Let's start with the table. It holds the mean nearest-neighbour distance and Debye temperature of 6 crystals that contain tin, all computed with r2SCAN in VASP.

| crystal | structure | mean nearest-neighbour distance (Å) | elastic Debye temperature (K) |
|---|---|---|---|
| Cd2Sn2AsP3 | C2 | 2.548 | 275.4 |
| Al3Ni4Sn | Im-3m | 2.544 | 452.1 |
| SiSn | P3m1 | 2.532 | 335.8 |
| SiGe2Sn | P-4m2 | 2.488 | 350.2 |
| BeSnP2 | I-42d | 2.278 | 453.8 |
| SnO2 | Pbca | 2.048 | 498.1 |

As a rough pattern, crystals with a higher Debye temperature tend to have a smaller mean nearest-neighbour distance, though not every pair follows it. One pair that breaks the pattern is Al3Ni4Sn and SiSn. The Debye temperature of Al3Ni4Sn is 452.1 K and that of SiSn is 335.8 K, yet the mean nearest-neighbour distance of Al3Ni4Sn, 2.544 Å, is larger than the 2.532 Å of SiSn. Of all the crystals here, Cd2Sn2AsP3 has the largest mean nearest-neighbour distance, at 2.548 Å, and SnO2 has the smallest, at 2.048 Å.